**Formation energy, mean nearest-neighbour distance and density of states near the Fermi level of crystals that contain gold**

The table covers 6 crystals that contain gold. Each row gives formation energy, mean nearest-neighbour distance and density of states near the Fermi level as calculated with PBE+D4, using CP2K 2026.2.

| crystal | structure | formation energy (eV/atom) | mean nearest-neighbour distance (Å) | DOS within 0.2 eV of the Fermi level (states/eV per atom) |
|---|---|---|---|---|
| TlAuP2 | R3m | 0.30 | 2.447 | 0.618 |
| AuSe3 | P4/mmm | 0.07 | 2.596 | 0.440 |
| CuAu2 | P6_3/mmc | 0.02 | 2.623 | 0.301 |
| MgAuBi | P4/nmm | -0.20 | 2.871 | 0.299 |
| AgAu2 | P6_3/mmc | 0.03 | 2.720 | 0.255 |
| AlAu2 | P6_3/mmc | -0.28 | 2.665 | 0.220 |

As a rule, though not a strict one, a crystal with a larger mean nearest-neighbour distance has a lower density of states near the Fermi level. Compare MgAuBi with AlAu2. The mean nearest-neighbour distance is 2.871 Å for MgAuBi and 2.665 Å for AlAu2. The density of states near the Fermi level is 0.299 states/eV per atom and 0.220 states/eV per atom. So MgAuBi has the larger mean nearest-neighbour distance and yet the higher density of states near the Fermi level.